The following table holds calculated formation energies for 12 crystals of space group C2 that contain phosphorus. The calculations used PBE and were run in Quantum ESPRESSO 7.5. The mean atomic mass requires no calculation of the crystal. It follows from the formula alone.

```
crystal     formation energy (eV/atom)  mean atomic mass (u)
CsCrP2Te7                        −0.13                 103.6
Ga2In2Sb3P                       −0.16                  95.7
CsCrP2Se7                        −0.43                  72.7
GaInAsP                          −0.29                  72.6
Nb4AsP3                          −0.94                  67.4
Cd4P6ICl                         −0.33                  66.5
Nb8AsP7                          −0.99                  64.7
Ga6AsP5                          −0.41                  54.0
Au2AsPO8                         −0.98                  52.3
Sb2AsPO10                        −1.41                  36.4
AlGa2P3O12                       −2.27                  25.1
Al2B3P5                          −0.33                  24.1
```

Of the crystals in the table, CsCrP2Te7 has the highest formation energy, −0.13 eV/atom, and AlGa2P3O12 the lowest formation energy, −2.27 eV/atom. As a tendency, the formation energy is higher in those crystals whose mean atomic mass is higher.

Nb8AsP7 and Al2B3P5 depart from this pattern. The mean atomic mass is higher for Nb8AsP7 (64.7 u) than for Al2B3P5 (24.1 u), yet the formation energy of Nb8AsP7, at −0.99 eV/atom, is lower than the −0.33 eV/atom found for Al2B3P5. Averaged over the 3 crystals that contain oxygen, the formation energy is −1.55 eV/atom. Over the remaining crystals it is −0.45 eV/atom.